Calculated maximum atomic spin moment and density of states near the Fermi level of point defects in crystals that contain tin

Listed below are the maximum atomic spin moment and density of states near the Fermi level of 10 point defects in crystals that contain tin. All values were calculated at the r2SCAN level, with the unnamed code used throughout.

```
crystal      crystal structure                                                                      defect  max. spin moment of an atom (μB)  DOS within 0.4 eV of the Fermi level (states/eV per atom)
Co2AuSn                   Pmmm  Sn-on-Au antisite, +1% biaxial strain in the (100) plane, cell of 32 atoms                             1.496                                                       0.82
MnCo2Sn                Heusler                                                  Fe-doped, cell of 32 atoms                             3.512                                                       0.51
Ni2CuAu3Sn2               Amm2                                                  Co-doped, cell of 32 atoms                             1.732                                                       0.48
CeAuSn                  P6_3mc                                                                      25% La                             1.024                                                       0.45
InAuPd2Sn                 P3m1                                                  Fe-doped, cell of 30 atoms                             2.632                                                       0.42
Cu3Sn                 P6_3/mmc                                                                    16.7% Mn                             3.954                                                       0.31
FeCu2SnSe4               I-42m                                            C interstitial, cell of 33 atoms                             3.274                                                       0.21
HfCo2Sn                Heusler                                                  Ni-doped, cell of 32 atoms                             1.323                                                       0.18
Sn                     diamond                                                                    3.12% Fe                             3.438                                                       0.17
Si2Ge3Sn                  P3m1                                                  Fe-doped, cell of 24 atoms                             3.154                                                       0.14
```

The extremes of the maximum atomic spin moment are given by Cu3Sn with 16.7% Mn with 3.954 μB at the upper end and by CeAuSn with 25% La with 1.024 μB at the lower end. No systematic dependence of the density of states near the Fermi level on the maximum atomic spin moment can be discerned from these data. The mean maximum atomic spin moment is 1.721 μB for the 4 crystals that contain gold and 3.109 μB for those that do not.